Crystals of space group Pmmn that contain tin compared by lattice parameter a and lattice parameter b

For 7 crystals of space group Pmmn that contain tin the table gives lattice parameter a and lattice parameter b. The numbers were calculated with PBE, run in SIESTA 5.4.2.

| crystal | a (Å) | b (Å) |
|---|---|---|
| Cu3Sn | 4.33 | 5.5455 |
| NiCu2Sn | 4.33 | 5.3270 |
| Ag3Sn | 4.90 | 6.0809 |
| CoCu2Sn | 4.30 | 5.2624 |
| NiPd2Sn | 4.57 | 5.6501 |
| NiAg2Sn | 4.62 | 5.6012 |
| Cu2SnBi | 4.21 | 6.8186 |

There is no clear pattern between lattice parameter a and lattice parameter b across these crystals.